Crystals that contain selenium: calculated densities of states near the Fermi level

I ran r2SCAN calculations in GPAW for 10 crystals that contain selenium, and the table below gives the densities of states near the Fermi level that came out of them. Before these calculations, the structures were relaxed with PBE+D3(BJ). I included the mean atomic mass, though it comes from the formula alone and not from the calculations.

| crystal | structure | DOS within 0.2 eV of the Fermi level (states/eV per atom) | mean atomic mass (u) |
|---|---|---|---|
| NbSeS | P-6m2 | 0.9 | 67.98 |
| HfPt2Te5Se | P3m1 | 0.2 | 142.85 |
| NbMoSe4 | P-6m2 | 0.4 | 84.12 |
| TaSnSe2S2 | P3m1 | 0.3 | 86.95 |
| NbSeO | P6_3mc | 1.2 | 62.63 |
| ScNbSe4 | P-6m2 | 1.0 | 75.62 |
| NbTeSe | P-3m1 | 0.9 | 99.83 |
| Re2Te2SeS | P3m1 | 0.7 | 123.11 |
| PtSe2 | CdI2 type | 0.2 | 117.67 |
| ReMoSe4 | Cm | 0.4 | 99.67 |

The mean density of states near the Fermi level is 0.9 states/eV per atom for the 5 crystals that contain niobium and 0.4 states/eV per atom for all the others. The mean atomic mass tends to move opposite to the density of states near the Fermi level, in the sense that crystals whose density of states near the Fermi level is higher mostly have a lower mean atomic mass. NbTeSe and NbMoSe4 go against the trend. With a density of states near the Fermi level of 0.9 states/eV per atom, NbTeSe lies above NbMoSe4 at 0.4 states/eV per atom, while its mean atomic mass is higher, at 99.83 u against 84.12 u. I also found Re2Te2SeS and TaSnSe2S2 running the other way. The density of states near the Fermi level of Re2Te2SeS is higher than that of TaSnSe2S2, 0.7 states/eV per atom versus 0.3 states/eV per atom, and yet the mean atomic mass of Re2Te2SeS is higher, at 123.11 u versus 86.95 u. Calculations of this kind don't show whether all of these crystals can actually be made, and some of them exist only on paper.